**Maximum zone-centre phonon frequency without LO shift, volume per atom and Young's modulus across crystals of space group Cmmm**

Here are 16 crystals of space group Cmmm with their maximum zone-centre phonon frequency without LO shift, volume per atom and Young's modulus. The values come from CHGNet 0.3.0 calculations run in the chgnet package. The mean atomic mass doesn't come out of the calculations at all. It is fixed by the formula.

```
crystal    max. phonon at Γ, no LO shift (cm⁻¹)  volume per atom (Å³)  Young's modulus (GPa)  mean atomic mass (u)
NbW2O8                                      841                 12.24                 258.08                    54
TaSbO4                                      761                 13.89                 120.27                    61
TaSO                                        544                 15.41                  98.98                    76
CoNiF4                                      393                 11.85                  60.52                    32
HfTi2NbO8                                   644                 11.62                 173.58                    41
SnSiO4                                      794                 10.15                 224.33                    35
W2SnO8                                      839                 12.21                 260.64                    56
MoTe2O9                                     892                 15.25                 187.52                    41
HfSnO4                                      686                 12.68                 185.74                    60
TaRuO4                                      615                 11.60                 106.98                    58
MgCoF4                                      411                 11.78                  73.14                    27
GeSnO4                                      734                 11.17                 179.44                    43
TaW2O8                                      877                 12.18                 260.18                    62
NbGaSe2O2                                   497                 16.91                  67.67                    59
Re2MoO9                                     727                 15.10                 199.74                    51
HfTi2TaO8                                   598                 11.61                 168.77                    49
```

The Young's modulus ranges from 60.52 GPa for CoNiF4 up to 260.64 GPa for W2SnO8. As a rule, a higher Young's modulus goes along with a higher maximum zone-centre phonon frequency without LO shift in this table, though it doesn't hold for every pair. One exception is W2SnO8 compared with MoTe2O9: the Young's modulus of W2SnO8 is higher (260.64 GPa against 187.52 GPa), but its maximum zone-centre phonon frequency without LO shift is lower, at 839 cm⁻¹ against 892 cm⁻¹.

Keep in mind that calculations like these don't tell you whether all of these crystals can actually be made. Some of them exist only on paper.